Films with (11-20) faces: ionisation energy and band gap

We calculated the ionisation energy and band gap of 17 films with (11-20) faces. The method was HSE06@PBE, and the program was GPAW. The structures used here come from an earlier relaxation with PBE.

| crystal | crystal structure | film | ionisation energy (eV) | band gap (eV) |
|---|---|---|---|---|
| CaClF(11-20) | P6_3/mmc | 5.9 Å | 7.952 | 6.4 |
| CaHfO2F2(11-20) | R3m | 5.6 Å | 8.451 | 6.1 |
| Y2O3(11-20) | P-3m1 | 3.7 Å | 5.820 | 4.2 |
| KYS2(11-20) | R-3m | 4.0 Å | 6.040 | 4.1 |
| Zn2SeS(11-20) | P3m1 | 3.9 Å | 6.949 | 3.9 |
| Ga2O3(11-20) | R-3 | 5.1 Å | 8.522 | 3.7 |
| MgZnO2(11-20) | R3m | 9.8 Å | 7.011 | 3.5 |
| LiAlS2(11-20) | R3m | 5.7 Å | 6.873 | 3.1 |
| ZnSe(11-20) | wurtzite | 8.1 Å | 6.555 | 3.0 |
| BaSrO2(11-20) | R-3m | 9.6 Å | 3.985 | 2.8 |
| Al2SbAs(11-20) | R3m | 4.2 Å | 5.745 | 2.3 |
| Cd2TeSe(11-20) | P3m1 | 9.1 Å | 6.058 | 2.1 |
| CdHgS2(11-20) | – | 8 Å, S at the surface | 6.435 | 1.9 |
| GaInAsP(11-20) | R3m | 8.3 Å | 5.479 | 1.8 |
| Pb2TeS(11-20) | R-3m | 8.9 Å | 5.145 | 1.8 |
| AlGaSbAs(11-20) | R3m | 10.6 Å | 5.125 | 1.1 |
| GaAlSb2(11-20) | R3m | 6.6 Å | 5.032 | 0.6 |

Of all crystals here, CaClF(11-20) has the largest band gap. Its value is 6.4 eV. The smallest band gap belongs to GaAlSb2(11-20), with 0.6 eV. As a rule, the band gap is larger where the ionisation energy is higher. The rule does not always hold. Compare LiAlS2(11-20) and Y2O3(11-20): ionisation energy 6.873 eV and 5.820 eV, band gap 3.1 eV and 4.2 eV. Here the crystal with the higher ionisation energy has the smaller band gap, against the trend. The mean band gap is 1.3 eV for the 3 crystals that contain antimony, and 3.5 eV for the rest. Compare CaHfO2F2(11-20) with Ga2O3(11-20). Their ionisation energy is close, 8.451 eV and 8.522 eV. But the band gap is 6.1 eV for CaHfO2F2(11-20) and 3.7 eV for Ga2O3(11-20).